**Crystals that contain cadmium and their calculated minimum direct gaps**

For 11 crystals that contain cadmium, the minimum direct gaps were calculated with GLLB-SC, using GPAW 26.7.0. The results are given in the table below. The crystal structures had been relaxed with PBE before these calculations. The mean atomic mass is given by the formula of each crystal and does not come from the calculations.

| crystal | structure | mean atomic mass (u) | minimum direct gap (eV) |
|---|---|---|---|
| CdCO3 | R-3c | 34.5 | 5.73 |
| Zn2CdHgS4 | P3m1 | 71.5 | 1.61 |
| Tl2CdSnTe4 | I-42m | 143.8 | 1.20 |
| CdTe | zinc blende | 120.0 | 1.23 |
| MgCdTe2 | R3m | 98.0 | 2.24 |
| Cs2CdSnI6 | P4/m | 125.8 | 2.06 |
| Cd6Se5S | P3m1 | 91.8 | 1.42 |
| CdF2 | fluorite | 50.1 | 6.46 |
| K4CdP2 | R-3m | 47.2 | 2.90 |
| ZnCd4Te5 | Imm2 | 115.3 | 1.30 |
| Mg3CdTe4 | P-43m | 87.0 | 3.12 |

The minimum direct gap is largest for CdF2, at 6.46 eV, and smallest for Tl2CdSnTe4, at 1.20 eV. The table shows a tendency for the mean atomic mass to be lower in crystals whose minimum direct gap is larger. The tendency does not hold for every pair. For MgCdTe2, the minimum direct gap is larger than for Zn2CdHgS4 (2.24 eV and 1.61 eV), but the mean atomic mass is higher (98.0 u and 71.5 u).